For 14 crystals that contain carbon we calculated the density and mean nearest-neighbour distance with r2SCAN+rVV10 in VASP 6.6.1, and the results are gathered in the table below. The mean atomic mass is included for reference and is fixed by the formula, not by any calculation.

| crystal | density (g/cm³) | mean atomic mass (u) | mean nearest-neighbour distance (Å) |
|---|---|---|---|
| SiGe8C (Imm2) | 5.133 | 62 | 2.3316 |
| HfC (rock salt) | 12.769 | 95 | 2.3138 |
| Hf2NbC2N (P3m1) | 11.498 | 81 | 2.2460 |
| HfNbCN (P3m1) | 10.869 | 74 | 2.2315 |
| TaBiC2 (R3m) | 8.959 | 103 | 2.1222 |
| Si2GeC (P-4m2) | 3.880 | 35 | 2.0730 |
| Ta3V2CrC6 (P-6) | 9.824 | 64 | 2.0332 |
| CrRuCN (P6_3mc) | 8.160 | 45 | 1.9901 |
| SiSnC2 (P-6m2) | 4.163 | 43 | 1.9446 |
| Te2C (Pbcn) | 4.302 | 89 | 1.9067 |
| VGaC2 (R3m) | 5.037 | 36 | 1.9033 |
| Se2C (Pa-3) | 3.193 | 57 | 1.6957 |
| CS2 (Pa-3) | 1.633 | 25 | 1.5482 |
| CO2 (rutile) | 1.861 | 15 | 1.1674 |

The density ranges from 1.633 g/cm³ for CS2 up to 12.769 g/cm³ for HfC. There is a general tendency for the density to be higher in crystals whose mean nearest-neighbour distance is larger, with some exceptions. One exception to this is SiGe8C, which has a larger mean nearest-neighbour distance than HfNbCN (2.3316 Å against 2.2315 Å), yet its density of 5.133 g/cm³ is lower than the 10.869 g/cm³ of HfNbCN. A similar mean nearest-neighbour distance does not guarantee a similar density, as SiGe8C and HfC show. Their mean nearest-neighbour distance values are 2.3316 Å and 2.3138 Å, but their density values are 5.133 g/cm³ and 12.769 g/cm³.